### Point defects in crystals that contain silver: calculated outward shift of the neighbours, defect formation energy and maximum shift of a host atom

Calculations with PBEsol in VASP were carried out for 7 point defects in crystals that contain silver, and the resulting outward shift of the neighbours, defect formation energy and maximum shift of a host atom are collected below.

| crystal | crystal structure | defect | mean outward shift of neighbours (Å) | defect formation energy (eV) | max. shift of a host atom (Å) |
|---|---|---|---|---|---|
| Ag3Pt | Cu3Au type | Pt-on-Ag antisite, cell of 32 atoms | -0.015 | 0.1 | 0.04 |
| Li4Ag2BiSb | P4/nmm | Bi-on-Sb antisite, cell of 32 atoms | 0.040 | 0.3 | 0.08 |
| Ag2GeS3 | Cmc2_1 | S vacancy (next to 1 Ge), cell of 35 atoms | -0.473 | 1.2 | 0.91 |
| CaAg | Cmcm | Ca vacancy, cell of 23 atoms | 0.033 | 1.5 | 0.11 |
| ZrAg | R-3m | Zr vacancy, cell of 31 atoms | -0.068 | 1.7 | 0.50 |
| InAgPt3O8 | R3m | O vacancy (site 4 of 4), cell of 25 atoms | -0.184 | 2.0 | 0.74 |
| Ag2O3 | Fdd2 | Ag vacancy, cell of 29 atoms | -0.074 | 3.7 | 0.40 |

A larger outward shift of the neighbours mostly goes with a smaller maximum shift of a host atom. One departure from this is found for the Bi-on-Sb antisite in Li4Ag2BiSb compared with the Pt-on-Ag antisite in Ag3Pt. The outward shift of the neighbours is larger for the Bi-on-Sb antisite in Li4Ag2BiSb (0.040 Å against -0.015 Å), but the maximum shift of a host atom is larger (0.08 Å against 0.04 Å). The outward shift of the neighbours is largest for the Bi-on-Sb antisite in Li4Ag2BiSb, with 0.040 Å, and smallest for the S vacancy in Ag2GeS3, with -0.473 Å. Only neutral defects are considered. Atoms are taken to be exchanged with the pure elements.